The table below lists the calculated elastic constant C12, Poisson's ratio and elastic constant C44 of 9 crystals of space group P-3m1. All values were obtained with PET-OMAD-S in UPET.

```
crystal,C12 (GPa),Poisson's ratio,C44 (GPa)
Rb2PdC2,18,0.32,5
ReW2O9,120,0.28,213
Hf4Ti2CN5,159,0.26,114
Y3Mg2In,30,0.31,19
Y2O3,146,0.35,80
CaPb2Bi2,40,0.42,9
AgPt,147,0.35,36
AlIn2N3,131,0.25,109
Zr2RuN3,140,0.25,165
```

There is a general tendency for the elastic constant C44 to be lower in crystals whose Poisson's ratio is higher. Not every pair follows the rule. For ReW2O9 the Poisson's ratio is 0.28 and for AlIn2N3 it is 0.25, yet the elastic constant C44 of ReW2O9 (213 GPa) is higher than that of AlIn2N3 (109 GPa).